## A table of band gap, entropy at 298 K and basal-plane lattice thermal conductivity at 300 K for crystals of space group P6_3/mmc

For 7 crystals of space group P6_3/mmc, the band gap, entropy at 298 K and basal-plane lattice thermal conductivity at 300 K were computed with PBEsol. The program used was Quantum ESPRESSO 7.5. The table summarises the results.

```
crystal	band gap (eV)	entropy at 298 K (J/(K·mol of atoms))	basal-plane lattice thermal conductivity at 300 K (W/(m K))
YCuO2	2.7	25	16
ScAgO2	2.2	24	17
LiNbO2	1.7	15	30
GaCuO2	1.0	21	20
NaNbS2	0.6	24	19
NaNbSe2	0.5	31	11
ScN	0.3	15	52
```

There is a general tendency for the basal-plane lattice thermal conductivity at 300 K to be lower where the entropy at 298 K is higher.